The table lists minimum optical phonon frequency and mean nearest-neighbour distance for 13 crystals that contain phosphorus, calculated with GFN1-xTB in tblite 0.8.0. The mean atomic mass follows directly from the formula and is not a calculated value.

```
crystal,mean atomic mass (u),min. optical phonon at Γ (cm⁻¹),mean nearest-neighbour distance (Å)
In5As4P (Cm),90.48,21.9,2.611
In3As2P (Cmc2_1),87.55,25.6,2.596
In2AsP (I-42d),83.88,32.2,2.593
Ga4SbAs4P (Cm),73.13,31.9,2.477
Al2In4SbP5 (Cm),65.82,-37.0,2.477
AlGa5As5P (P3m1),65.10,32.3,2.465
Al5In3P8 (Cm),45.45,43.4,2.422
Al2Ga4SbP5 (Pm),50.79,34.0,2.416
Al5AsP4 (Cm),33.37,78.5,2.394
Al2InBP4 (P3m1),37.94,42.0,2.282
GaB3P2N2 (P-6m2),24.01,-227.6,1.827
GaB3P2N2 (Imm2),24.01,-66.6,1.728
B2PN (P-6m2),16.65,-473.7,1.716
```

In this set, the mean nearest-neighbour distance does not follow the minimum optical phonon frequency in any clear way. The minimum optical phonon frequency spans −473.7 cm⁻¹ (B2PN) to 78.5 cm⁻¹ (Al5AsP4). Any frequency listed below zero is imaginary, which means this form of the structure is not stable.